Results for films that contain mercury: band gap, surface energy, electron affinity and ionisation energy

Calculated band gap, surface energy, electron affinity and ionisation energy for 10 films that contain mercury are tabulated here. Method: PBEsol, program: unnamed code.

| crystal | crystal structure | film | band gap (eV) | surface energy (J/m²) | electron affinity (eV) | ionisation energy (eV) |
|---|---|---|---|---|---|---|
| HgP4(010) | P2_1/c | 15.6 Å | 0.4 | 0.65 | 4.52 | 4.9 |
| GaHgSbTe(11-20) | R3m | 11.1 Å | 0.6 | 0.32 | 4.10 | 4.7 |
| ZnHgSe2(100) | Pna2_1 | 14.3 Å | 0.7 | 0.25 | 4.77 | 5.5 |
| InHgPSe(11-20) | R3m | 10.5 Å | 0.8 | 0.43 | 4.53 | 5.3 |
| MgCdHg3S5(100) | Imm2 | 6.2 Å | 0.9 | 0.38 | 4.52 | 5.4 |
| CdHgTeS(11-20) | R3m | 8.7 Å | 0.9 | 0.17 | 4.45 | 5.4 |
| HgCdTe2(11-20) | P3m1 | 9.2 Å | 1.2 | 0.19 | 4.04 | 5.2 |
| Ga2HgSe2(010) | C2/m | 3.7 Å | 1.3 | 0.40 | 3.79 | 5.1 |
| MgHgTe2(110) | I-42d | 9.1 Å | 1.5 | 0.26 | 3.92 | 5.4 |
| Mg2CdHgTe4(11-20) | P3m1 | 4.6 Å | 2.3 | 0.24 | 3.33 | 5.6 |

The band gap ranges from 0.4 eV for HgP4(010) to 2.3 eV for Mg2CdHgTe4(11-20). Where the electron affinity is larger, the band gap is smaller in most cases. The comparison between MgCdHg3S5(100) and GaHgSbTe(11-20) breaks the pattern. The electron affinity is 4.52 eV for MgCdHg3S5(100) and 4.10 eV for GaHgSbTe(11-20), but the band gap of MgCdHg3S5(100), 0.9 eV, is larger than the 0.6 eV found for GaHgSbTe(11-20). The mean band gap is 1.6 eV among the 3 crystals that contain magnesium and 0.8 eV among the rest.